**Change in volume per atom and gap between filled and empty levels across a set of point defects in crystals that contain scandium**

Using HSE06 in the unnamed plane-wave code, change in volume per atom and gap between filled and empty levels were calculated for 8 point defects in crystals that contain scandium, and the table gives the results.

| crystal | crystal structure | defect | change in volume (%) | gap between filled and empty levels (eV) |
|---|---|---|---|---|
| CuScO2 | P6_3/mmc | Se-doped, cell of 32 atoms | 2.104 | 3.18 |
| Sc2Ge2O7 | C2/m | S-doped, cell of 33 atoms | 2.056 | 5.24 |
| ScZrAgSe4 | Imma | Lu-doped, cell of 28 atoms | 1.085 | 0.99 |
| ScN | rock salt | Ca-doped, cell of 54 atoms | 0.956 | 0.00 |
| Sc2S3 | Fddd | Cd-doped, cell of 40 atoms | 0.371 | 0.00 |
| BaScCuSe3 | Cmcm | Cl-doped, cell of 36 atoms | 0.063 | 0.00 |
| SrSc2O4 | Cmcm | La-doped, cell of 42 atoms | -0.135 | 0.00 |
| Sc4C3 | I-43d | Mn-doped, cell of 28 atoms | -0.961 | 0.00 |

At the top of the range, Se-doped CuScO2 reaches a change in volume per atom of 2.104 %. At the bottom stands Mn-doped Sc4C3 with -0.961 %. Crystals with a larger gap between filled and empty levels mostly have a larger change in volume per atom as well, though not without exceptions.

Against the trend, the change in volume per atom of S-doped Sc2Ge2O7 (2.056 %) is smaller than that of Se-doped CuScO2 (2.104 %), even though the gap between filled and empty levels of S-doped Sc2Ge2O7 is larger, 5.24 eV against 3.18 eV. For the 3 crystals that contain oxygen, the mean change in volume per atom comes to 1.342 %. The other crystals give a mean of 0.303 %.